Here you'll find 11 films that contain aluminium. For each, the electron affinity and minimum direct gap were calculated with PBEsol in VASP 6.6.1.

```
crystal	crystal structure	film	electron affinity (eV)	minimum direct gap (eV)
Li3Al3Br2F10(110)	–	9 Å, Br at the surface	2.8	4.566
AlN(10-10)	wurtzite	10.8 Å	3.0	2.764
Al5Ga3B2N10(11-20)	–	8 Å, B at the surface	3.1	2.212
AlGaIn3As5(010)	Cm	4.2 Å	3.6	1.587
AlAuTe2(11-20)	P3m1	4.4 Å	3.7	2.065
AlGa2P3(11-20)	P3m1	3.9 Å	3.8	2.044
Al3AsN2(11-20)	P3m1	6.5 Å	4.1	0.479
AlAgS2(11-20)	P3m1	15.7 Å	4.2	1.537
AlGa3In2N6(10-10)	P31m	14.8 Å	4.2	1.231
GaAlAs2(11-20)	R3m	12.1 Å	4.3	1.216
Al5As3P2(100)	Imm2	7.9 Å	4.4	1.212
```

The electron affinity ranges from 2.8 eV for Li3Al3Br2F10(110) up to 4.4 eV for Al5As3P2(100). The electron affinity and the minimum direct gap mostly move in opposite directions, so a larger electron affinity usually means a smaller minimum direct gap. GaAlAs2(11-20) doesn't follow this tendency: its electron affinity is larger than that of Al3AsN2(11-20) (4.3 eV against 4.1 eV), yet its minimum direct gap is larger (1.216 eV against 0.479 eV). The mean electron affinity is 4.1 eV across the 4 crystals that contain arsenic, compared with 3.5 eV across the others.